# Crystals that contain silver, formation energy, volume per atom, bulk modulus and density

I ran PBEsol calculations in the unnamed plane-wave code for 15 crystals that contain silver, and the table collects their formation energy, volume per atom, bulk modulus and density.

```
crystal               formation energy (eV/atom)  volume per atom (Å³)  bulk modulus (GPa)  density (g/cm³)
CdCuAgSiS4 (I-4)                          −0.510                20.002                77.4             4.57
Li4CuAg3S4 (I-42m)                        −0.688                16.452                64.8             4.57
CsAg2BrCl2 (P2_1/m)                       −0.967                29.776                 9.3             4.64
ZnAg2SnS4 (I-42m)                         −0.388                22.245                66.1             4.93
Ca6Ag6SbAsP4 (P-6)                        −0.782                20.184                72.3             5.52
CuAgBr2 (P3m1)                            −0.332                24.845                42.8             5.53
Ca3Ag3SbAs2 (P-62m)                       −0.789                21.606                67.2             6.11
Ba2Ag2SbP (P-6m2)                         −0.756                27.806                50.5             6.40
Al3NiAg2 (P4/mmm)                         −0.262                14.470               125.6             6.80
Li2In5Ag (I4/mmm)                         −0.167                20.806                48.0             6.94
AgSn2 (fluorite)                           0.000                24.815                66.5             7.70
LiAg2Sn (Pm-3m)                           −0.187                17.600                70.2             8.05
Mg4AgAu3 (Im-3m)                          −0.515                17.341                88.3             9.53
InAg6Sn (Fm-3m)                           −0.036                17.945               102.0            10.19
Co2Cu2AgAuSn2 (Pmmm)                       0.077                14.525               154.9            11.25
```

The highest bulk modulus in the table belongs to Co2Cu2AgAuSn2 (154.9 GPa), the lowest to CsAg2BrCl2 (9.3 GPa). As a rule, the higher the bulk modulus, the smaller the volume per atom, although the trend is not strict. One case against the trend: for Ca6Ag6SbAsP4 the bulk modulus is 72.3 GPa and the volume per atom is 20.184 Å³, for Li4CuAg3S4 the bulk modulus is 64.8 GPa and the volume per atom is 16.452 Å³. The higher bulk modulus here comes with the larger volume per atom.